## Table of electron affinity, band gap and ionisation energy for films that contain gallium

This table covers 14 films that contain gallium. For each of them it gives the electron affinity, band gap and ionisation energy. The values come from PBE0@PBE calculations run in GPAW 26.7.0. The calculations used structures relaxed earlier with PBE.

| crystal | crystal structure | film | electron affinity (eV) | band gap (eV) | ionisation energy (eV) |
|---|---|---|---|---|---|
| TaGaC2(11-20) | R3m | 8.6 Å | 3.06 | 2.0 | 5.04 |
| AlGa3InP5(100) | – | 9 Å, In at the surface | 2.65 | 2.6 | 5.22 |
| GaAlSb2(11-20) | R3m | 11.0 Å | 3.58 | 1.7 | 5.31 |
| Ga3SbAsP(010) | Cm | 8.2 Å | 3.32 | 2.3 | 5.64 |
| GaAs(110) | zinc blende | 8.1 Å | 3.34 | 2.3 | 5.69 |
| GaP(0001) | R-3m | 6.4 Å | 2.40 | 3.3 | 5.69 |
| AlGa2As3(010) | Imm2 | 12.2 Å | 3.55 | 2.3 | 5.83 |
| AlGa2As2P(11-20) | P3m1 | 6.0 Å | 4.34 | 1.7 | 6.03 |
| Ga4TeSe5(010) | – | 12 Å, Te at the surface | 3.48 | 2.7 | 6.17 |
| Ga2Se3(010) | – | 12 Å, Se at the surface | 3.58 | 2.8 | 6.42 |
| GaAlP2(11-20) | P3m1 | 7.8 Å | 3.33 | 3.2 | 6.50 |
| Al3Ga2As2P3(100) | Imm2 | 4.0 Å | 3.10 | 3.4 | 6.52 |
| GaN(10-10) | wurtzite | 8.4 Å | 3.57 | 3.3 | 6.89 |
| GaAlN2(11-20) | P3m1 | 7.9 Å | 2.95 | 4.0 | 6.95 |

The table shows a tendency. A higher ionisation energy usually comes with a larger band gap. AlGa2As2P(11-20) does not fit this pattern when set beside AlGa3InP5(100). Its ionisation energy is higher, 6.03 eV against 5.22 eV. Its band gap is smaller, 1.7 eV against 2.6 eV.